Table of Poisson's ratio, volume per atom and transverse speed of sound for crystals that contain tin

For 10 crystals that contain tin, the Poisson's ratio, volume per atom and transverse speed of sound were calculated with PET-MAD-S 1.6+D3(BJ) in UPET 0.3.1 and are given below.

```
crystal                     Poisson's ratio  volume per atom (Å³)  transverse speed of sound (km/s)
Mg2Sn (antifluorite)                 0.2033                 25.12                             3.034
GeSnTe3S (P1)                        0.2340                 32.52                             1.562
MgSnO3 (R-3)                         0.2689                 11.18                             3.959
SiGeSn2O8 (Cmmm)                     0.2740                 10.20                             4.514
CsSnI3 (cubic perovskite)            0.2766                 47.00                             1.384
ZrZn4SiGeSnN8 (P1)                   0.2969                 11.98                             3.655
CsSnBr3 (cubic perovskite)           0.3109                 38.78                             1.535
MgSn2Br6 (P-31m)                     0.3359                 31.02                             1.656
Ge2SnN4 (P2_1/m)                     0.3450                 13.63                             3.193
Sn3N4 (P6_3/m)                       0.3821                 16.60                             2.260
```

Crystals with a larger volume per atom tend to have a lower transverse speed of sound. Mg2Sn and Sn3N4 do not follow this: Mg2Sn has the larger volume per atom (25.12 Å³ against 16.60 Å³), but its transverse speed of sound is higher (3.034 km/s against 2.260 km/s). The transverse speed of sound ranges from 1.384 km/s for CsSnI3 to 4.514 km/s for SiGeSn2O8.